All entries in the table below, the density of states near the Fermi level, substitution energy, distance to the site's neighbours and change in volume per atom of 13 platinum-doped crystals, are results of calculations with PBE performed in the unnamed plane-wave code.

```
crystal   crystal structure                                                                defect  DOS within 0.4 eV of the Fermi level (states/eV per atom)  substitution energy (eV)  mean distance to neighbours (Å)  change in volume (%)
In4CuAg                I422                                            Pt-doped, cell of 24 atoms                                                       0.40                      -1.2                           2.8483                  -1.5
Ti3Ir                 Pm-3n                                            Pt-doped, cell of 32 atoms                                                       1.31                      -0.3                           2.8228                   0.2
Os                      hcp                                            Pt-doped, cell of 36 atoms                                                       0.61                       0.4                           2.7511                   0.2
Ru                      fcc                                            Pt-doped, cell of 27 atoms                                                       1.07                      -0.3                           2.7279                   0.4
AlNi                   R-3m  Pt-doped, +1.6% biaxial strain in the (0001) plane, cell of 32 atoms                                                       0.49                      -0.9                           2.6921                   0.7
LaNi2           cubic Laves                                            Pt-doped, cell of 24 atoms                                                       0.70                      -1.3                           2.6693                   1.5
Al4CuRu              P4/nmm                                            Pt-doped, cell of 24 atoms                                                       0.42                      -1.7                           2.5770                   0.6
SrPd2As2             P4/mmm                                            Pt-doped, cell of 30 atoms                                                       0.42                       0.2                           2.5732                   0.1
Fe2Ni                I4/mmm     Pt-doped, −2% biaxial strain in the (001) plane, cell of 27 atoms                                                       0.86                      -0.2                           2.5664                   1.0
FeNi3                I4/mmm                                            Pt-doped, cell of 32 atoms                                                       1.03                       0.0                           2.5600                   1.3
LuCu5                 F-43m                                            Pt-doped, cell of 24 atoms                                                       0.47                      -1.2                           2.5567                   1.5
LaCu2Si2             I4/mmm                                            Pt-doped, cell of 25 atoms                                                       0.31                      -1.2                           2.4562                   0.8
VFeB2                  Amm2                                            Pt-doped, cell of 28 atoms                                                       0.58                       1.3                           2.2881                   2.5
```

The distance to the site's neighbours and the change in volume per atom broadly run against each other: where the distance to the site's neighbours is larger, the change in volume per atom is usually smaller. The tendency breaks down for Pt-doped LaNi2 and Pt-doped LaCu2Si2: Pt-doped LaNi2 has the larger distance to the site's neighbours of the two (2.6693 Å against 2.4562 Å), yet its change in volume per atom (1.5 %) is larger than that of Pt-doped LaCu2Si2 (0.8 %). The distance to the site's neighbours is largest for Pt-doped In4CuAg (2.8483 Å) and smallest for Pt-doped VFeB2 (2.2881 Å). Defect energies are for neutral defects, with atoms exchanged with the pure elements.